The table below gives the maximum gap near the Fermi level, distance to the site's neighbours, maximum atomic spin moment and change in volume per atom of 12 point defects in crystals that contain oxygen, calculated with PBEsol in the unnamed plane-wave code.

```
crystal	crystal structure	defect	max. gap near the Fermi level (eV)	mean distance to neighbours (Å)	max. spin moment of an atom (μB)	change in volume (%)
MgCr2O4	I4_1/amd	F-doped, cell of 28 atoms	0.815	2.142	2.52	1.49
Mg4ZnO5	C2/m	Cu-doped, cell of 50 atoms	1.886	2.126	0.59	0.05
MgTiGeO5	Amm2	Cu-doped, cell of 48 atoms	1.242	2.138	0.57	0.07
KTaO3	cubic perovskite	16.7% N	0.859	2.041	0.56	2.13
SrCa4O5	C2/m	P-doped, cell of 30 atoms	1.999	2.674	0.50	4.97
YNbO4	C2/c	6.25% N	2.557	1.962	0.49	0.59
WO3	P6/mmm	11.1% Pt	0.371	1.914	0.47	-0.20
ZrSiO4	C2	25% Ga	3.232	1.842	0.37	5.58
BeO	wurtzite	6.25% P	4.059	2.004	0.30	6.66
SiO2	C2	5% Sb	3.380	1.971	0.20	1.81
MgSc2GeO6	P2_1/c	F-doped, cell of 40 atoms	3.324	2.203	0.13	2.15
Ba2TaAlO6	Fm-3m	Zn-doped, cell of 40 atoms	3.444	2.040	0.12	1.52
```

Of all entries, WO3 with 11.1% Pt shows the smallest maximum gap near the Fermi level, 0.371 eV, while BeO with 6.25% P shows the largest, 4.059 eV. On the whole, the maximum gap near the Fermi level and the maximum atomic spin moment move in opposite directions: a larger maximum gap near the Fermi level mostly goes with a smaller maximum atomic spin moment. For Cu-doped Mg4ZnO5 and WO3 with 11.1% Pt, the relation is reversed. The maximum gap near the Fermi level of Cu-doped Mg4ZnO5 is larger (1.886 eV against 0.371 eV), but its maximum atomic spin moment is larger (0.59 μB against 0.47 μB).